Silver-doped crystals compared by maximum gap near the Fermi level and substitution energy

The table lists the maximum gap near the Fermi level and substitution energy of 10 silver-doped crystals, calculated with PBEsol in GPAW 26.7.0.

```json
[
  {"crystal": "CdHClO", "crystal structure": "P6_3mc", "defect": "Ag-doped, cell of 32 atoms", "max. gap near the Fermi level (eV)": 1.48, "substitution energy (eV)": 2.78},
  {"crystal": "Lu2MgS4", "crystal structure": "spinel", "defect": "Ag-doped, cell of 28 atoms", "max. gap near the Fermi level (eV)": 1.49, "substitution energy (eV)": 3.48},
  {"crystal": "MgIn2S4", "crystal structure": "spinel", "defect": "Ag-doped, cell of 28 atoms", "max. gap near the Fermi level (eV)": 1.54, "substitution energy (eV)": 3.27},
  {"crystal": "CdTe", "crystal structure": "I-4m2", "defect": "Ag-doped, +0.75% biaxial strain in the (001) plane, cell of 32 atoms", "max. gap near the Fermi level (eV)": 0.53, "substitution energy (eV)": 1.16},
  {"crystal": "ZnGeP2", "crystal structure": "I-42d", "defect": "Ag-doped, cell of 40 atoms", "max. gap near the Fermi level (eV)": 0.94, "substitution energy (eV)": 1.43},
  {"crystal": "Cd5TeSe4", "crystal structure": "Imm2", "defect": "Ag-doped, cell of 30 atoms", "max. gap near the Fermi level (eV)": 0.35, "substitution energy (eV)": 1.62},
  {"crystal": "Sr2ZnN2", "crystal structure": "I4/mmm", "defect": "Ag-doped, cell of 25 atoms", "max. gap near the Fermi level (eV)": 0.82, "substitution energy (eV)": 1.37},
  {"crystal": "MgZn4BeSe6", "crystal structure": "P3m1", "defect": "Ag-doped, cell of 36 atoms", "max. gap near the Fermi level (eV)": 1.24, "substitution energy (eV)": 1.91},
  {"crystal": "In2CdSe4", "crystal structure": "P-42m", "defect": "Ag-doped, cell of 28 atoms", "max. gap near the Fermi level (eV)": 0.67, "substitution energy (eV)": 1.74},
  {"crystal": "MgF2", "crystal structure": "P4_2/mnm", "defect": "Ag-doped, −2.4% biaxial strain in the (001) plane, cell of 24 atoms", "max. gap near the Fermi level (eV)": 3.86, "substitution energy (eV)": 8.09}
]
```

The highest substitution energy belongs to Ag-doped MgF2 (8.09 eV), the lowest to Ag-doped CdTe (1.16 eV). In most pairs of crystals, the one with the larger maximum gap near the Fermi level also has the higher substitution energy.

Ag-doped ZnGeP2 goes against this: its maximum gap near the Fermi level is larger than that of Ag-doped In2CdSe4 (0.94 eV against 0.67 eV), yet its substitution energy is lower (1.43 eV against 1.74 eV). Ag-doped Sr2ZnN2 and Ag-doped Cd5TeSe4 form one more exception, as Ag-doped Sr2ZnN2 has the larger maximum gap near the Fermi level of the two (0.82 eV and 0.35 eV) but a lower substitution energy (1.37 eV and 1.62 eV). Averaged over the 4 crystals that contain magnesium, the substitution energy is 4.19 eV, against 1.68 eV for the remainder.

Neutral defects only, and atoms are exchanged with the pure elements.